Computed values for films with (100) faces: surface energy, mean nearest-neighbour distance, minimum direct gap and electron affinity

The following table contains the surface energy, mean nearest-neighbour distance, minimum direct gap and electron affinity of 8 films with (100) faces. None of the values are measured. They were obtained from calculations with PBE in VASP.

| crystal | crystal structure | film | surface energy (J/m²) | mean nearest-neighbour distance (Å) | minimum direct gap (eV) | electron affinity (eV) |
|---|---|---|---|---|---|---|
| AlIn2Sb3(100) | I-4m2 | 4.6 Å | 0.341 | 2.7479 | 1.1 | 3.80 |
| SiO2(100) | I4_1/amd | 3.5 Å | 0.763 | 1.6932 | 5.1 | 3.18 |
| Cd5TeSe4(100) | I-4m2 | 6.7 Å | 0.272 | 2.6605 | 1.2 | 4.17 |
| Sc2Al3GaN6(100) | C2/m | 13.6 Å | 2.305 | 2.0268 | 0.8 | 2.91 |
| LaTi2TaO8(100) | I-4m2 | 3.5 Å | 0.555 | 1.8601 | 2.8 | 4.06 |
| ZrTiO4(100) | I-4m2 | 3.9 Å | 0.546 | 1.9117 | 3.8 | 3.65 |
| Ga2AsP(100) | Pmn2_1 | 5.9 Å | 0.592 | 2.3852 | 1.4 | 4.47 |
| AgInTe2(100) | P-42_1m | 7.3 Å | −0.004 | 2.7589 | 1.0 | 4.31 |

A larger mean nearest-neighbour distance usually goes together with a smaller minimum direct gap in this table. Not every pair follows this rule. With 2.7479 Å against 2.0268 Å, AlIn2Sb3(100) has a larger mean nearest-neighbour distance than Sc2Al3GaN6(100), but its minimum direct gap is larger: 1.1 eV compared with 0.8 eV. Of all the entries, SiO2(100) shows the smallest mean nearest-neighbour distance and AgInTe2(100) the largest, with values of 1.6932 Å and 2.7589 Å respectively.